Calculated with LDA in VASP, the density of states near the Fermi level and distance to the site's neighbours of 9 point defects in crystals that contain zirconium are set out below.

```
crystal      crystal structure                      defect  DOS within 0.4 eV of the Fermi level (states/eV per atom)  mean distance to neighbours (Å)
ZrHfCN                    P3m1  Se-doped, cell of 36 atoms                                                      0.320                             2.48
Sc2ZrAs2Se2               Pmmm   S-doped, cell of 28 atoms                                                      0.361                             2.58
ZrTi3Si4                    Pm   W-doped, cell of 32 atoms                                                      0.407                             2.61
ZrPtSi2                 Pmn2_1                      25% As                                                      0.489                             2.87
Zr3Ag3Sn2                 P4mm                      25% Al                                                      0.493                             2.93
ZrTiW2Si4                 Pmm2  Bi-doped, cell of 32 atoms                                                      0.594                             2.94
Zr6NiTe2                 P-62m                    8.33% Hf                                                      0.715                             2.54
Zr                      P6/mmm                    5.56% Ti                                                      1.072                             3.05
Zr3Hf                 P6_3/mmc                    16.7% Na                                                      1.104                             3.15
```

The distances to the site's neighbours and densities of states near the Fermi level broadly rise together: crystals with a larger distance to the site's neighbours mostly show a higher density of states near the Fermi level. One departure from the tendency involves ZrPtSi2 with 25% As and Zr6NiTe2 with 8.33% Hf. Although ZrPtSi2 with 25% As has the larger distance to the site's neighbours of the two, at 2.87 Å against 2.54 Å, its density of states near the Fermi level of 0.489 states/eV per atom is lower than the 0.715 states/eV per atom of Zr6NiTe2 with 8.33% Hf. The values of distance to the site's neighbours span the interval between Se-doped ZrHfCN, with 2.48 Å, and Zr3Hf with 16.7% Na, with 3.15 Å.